### Calculated maximum zone-centre phonon frequency without LO shift, band gap, minimum optical phonon frequency and volume per atom of crystals of space group P-6m2 that contain phosphorus

Below are 8 crystals of space group P-6m2 that contain phosphorus. Their maximum zone-centre phonon frequency without LO shift, band gap, minimum optical phonon frequency and volume per atom were calculated using PBE as implemented in GPAW 26.7.0.

| crystal | max. phonon at Γ, no LO shift (cm⁻¹) | band gap (eV) | min. optical phonon at Γ (cm⁻¹) | volume per atom (Å³) |
|---|---|---|---|---|
| TaNbP2 | 393.33 | 0.0 | 182.97 | 15.993 |
| Li6BiP | 470.17 | 0.2 | 78.47 | 18.019 |
| Al4P2S3 | 405.72 | 0.0 | 34.62 | 19.076 |
| Sc2BeP2Se | 899.57 | 0.5 | 50.41 | 22.457 |
| Sc2BeP2Te | 886.46 | 0.4 | 61.72 | 24.261 |
| KBa2PCl2 | 247.96 | 1.4 | 37.59 | 35.323 |
| RbBa2PCl2 | 241.49 | 1.3 | 31.67 | 36.601 |
| CsBa2PCl2 | 235.93 | 1.3 | 28.54 | 38.144 |

On the whole, the band gap is larger where the volume per atom is larger. The tendency does not hold for CsBa2PCl2 against KBa2PCl2: the volume per atom is larger for CsBa2PCl2 (38.144 Å³ against 35.323 Å³), whereas its band gap is smaller (1.3 eV against 1.4 eV). Splitting the table, the 3 crystals that contain chlorine give a mean band gap of 1.3 eV, the remainder 0.2 eV.